### Calculated maximum atomic spin moment and maximum gap near the Fermi level for point defects in crystals that contain gallium

Computed values of the maximum atomic spin moment and maximum gap near the Fermi level are given for 8 point defects in crystals that contain gallium. We used WC within SIESTA 5.4.2. We used structures relaxed previously with r2SCAN.

```
crystal   crystal structure                                      defect  max. spin moment of an atom (μB)  max. gap near the Fermi level (eV)
YGa2N3                 P3m1                  Zn-doped, cell of 24 atoms                              0.20                                 1.1
ZnGa2O4              spinel                Zn vacancy, cell of 27 atoms                              0.47                                 2.3
Ga3AsN2              Cmc2_1  Ga vacancy (3-fold site), cell of 35 atoms                              0.35                                 0.6
GaAlN2                   Cm                   C-doped, cell of 24 atoms                              0.52                                 2.2
Ga2S3                  P6_1                  As-doped, cell of 30 atoms                              0.44                                 1.2
Al3GaO6                  Cm                   N-doped, cell of 40 atoms                              0.57                                 3.0
LuGaO3               P6_3cm                  Ti-doped, cell of 30 atoms                              0.79                                 2.8
InGaZnO4                R3m                  Li-doped, cell of 49 atoms                              0.24                                 1.4
```

At 3.0 eV, N-doped Al3GaO6 shows the largest maximum gap near the Fermi level of the set. The Ga vacancy in Ga3AsN2 shows the smallest, with 0.6 eV. A larger maximum gap near the Fermi level usually goes with a larger maximum atomic spin moment in this set. An exception appears for Zn-doped YGa2N3 and the Ga vacancy in Ga3AsN2. Their maximum gaps near the Fermi level are 1.1 eV and 0.6 eV, so the maximum gap near the Fermi level of Zn-doped YGa2N3 is larger. Their maximum atomic spin moments are 0.20 μB and 0.35 μB, so the maximum atomic spin moment of Zn-doped YGa2N3 is smaller.